Calculated net spin moment per atom and work function for films that contain iron

This table contains calculated values of net spin moment per atom and work function for 11 films that contain iron. The calculations used PBEsol and were carried out in VASP.

\begin{tabular}{lrrrr}
\hline
crystal & crystal structure & film & net moment per atom (μB) & work function (eV) \\
\hline
FeNi2Pt(110) & Imma & 8.5 Å & 1.2 & 5.3 \\
Fe3NiPt(001) & – & 13 Å, Pt at the surface & 1.8 & 5.2 \\
FePt(110) & P4/mmm & 3.8 Å & 1.8 & 5.1 \\
Fe3Co(110) & P4/mmm & 5.9 Å & 2.4 & 4.9 \\
CrFe2(001) & Fmmm & 17.8 Å & 1.2 & 4.8 \\
Fe3NiP2(100) & Pmn2\_1 & 5.3 Å & 0.8 & 4.8 \\
FeNi2Pd(100) & I4/mmm & 7.3 Å & 1.2 & 4.8 \\
Fe3Ni2(100) & C2/m & 11.3 Å & 1.8 & 4.8 \\
AlFe2Rh(110) & – & 8 Å, Rh at the surface & 1.4 & 4.7 \\
Fe2Ni3PdB3(010) & – & 8 Å, Pd at the surface & 0.4 & 4.5 \\
Fe3Co2(001) & I4/mmm & 7.0 Å & 2.5 & 4.1 \\
\hline
\end{tabular}

Sorting the entries by work function does not produce any recognizable order in net spin moment per atom. The 6 crystals that contain nickel have a mean net spin moment per atom of 1.2 μB. The others have a mean of 1.9 μB.